Listed here are 6 crystals of two elements with their maximum atomic spin moment and density of states near the Fermi level. These are calculated values, obtained with PBEsol in the unnamed plane-wave code, not measurements. The mean atomic mass is not a result of the calculations. It follows directly from the chemical formula.

| crystal | structure | max. spin moment of an atom (μB) | DOS within 0.2 eV of the Fermi level (states/eV per atom) | mean atomic mass (u) |
|---|---|---|---|---|
| Mn3Ga | Pm-3n | 0.3 | 1.426 | 58.63 |
| TiCo | P4/nmm | 1.0 | 1.135 | 53.40 |
| Co2Rh | P-3m1 | 1.7 | 1.049 | 73.59 |
| GdFe5 | P6/mmm | 6.8 | 0.919 | 72.75 |
| CoCu | P2/m | 1.6 | 0.877 | 61.24 |
| Fe7Co | Immm | 2.5 | 0.842 | 56.23 |

Of the crystals listed, GdFe5 has the largest maximum atomic spin moment, at 6.8 μB, and Mn3Ga has the smallest maximum atomic spin moment, at 0.3 μB. Broadly, the maximum atomic spin moment moves against the density of states near the Fermi level: a higher density of states near the Fermi level mostly goes with a smaller maximum atomic spin moment. One exception is Co2Rh. Its density of states near the Fermi level is higher than that of CoCu (1.049 states/eV per atom against 0.877 states/eV per atom), yet its maximum atomic spin moment is larger (1.7 μB against 1.6 μB).